Tabulated density, volume per atom and formation energy of crystals that contain carbon

The table below lists the density, volume per atom and formation energy of 14 crystals that contain carbon, as calculated with revPBE in GPAW. The values of mean atomic mass were taken from the formulas and are not outputs of the calculations.

```
crystal	structure	density (g/cm³)	volume per atom (Å³)	formation energy (eV/atom)	mean atomic mass (u)
MgTl2C2	P-3m1	8.4	18.0	1.232	91
Si2GeC	R3m	3.7	15.7	0.381	35
NbGaC2	P3m1	5.5	14.2	0.354	47
Si2Ge2SnC	P3m1	4.5	20.4	0.274	55
Si3GeC2	I-4m2	3.7	13.7	0.203	30
Si7C	P-43m	2.4	17.8	0.178	26
ScAuC	P6_3mc	8.9	15.7	0.077	85
Ta2VMoC2	P3m1	11.3	13.1	-0.480	89
TiTa2VC2	P3m1	10.1	13.2	-0.563	81
Ta8C5	R-3m	14.4	13.4	-0.602	116
Ti8C5	R-3m	4.5	12.6	-0.780	34
Ti6AlSiC4	P-6m2	4.3	12.6	-0.833	33
Hf6AlSiC4	P-6m2	10.6	15.3	-0.855	98
ZrTaCN	P3m1	10.5	11.8	-0.997	75
```

Of the crystals in the table, Si2Ge2SnC has the largest volume per atom, at 20.4 Å³, and ZrTaCN has the smallest, at 11.8 Å³. The data indicate that formation energy and volume per atom tend to increase together. A higher formation energy is mostly accompanied by a larger volume per atom. One exception is Ta2VMoC2, compared with Hf6AlSiC4. Although the formation energy of Ta2VMoC2 is higher (-0.480 eV/atom against -0.855 eV/atom), its volume per atom (13.1 Å³) is smaller than that of Hf6AlSiC4 (15.3 Å³). For the 4 crystals in the table that contain tantalum, the mean volume per atom amounts to 12.9 Å³. The remaining crystals average 15.6 Å³.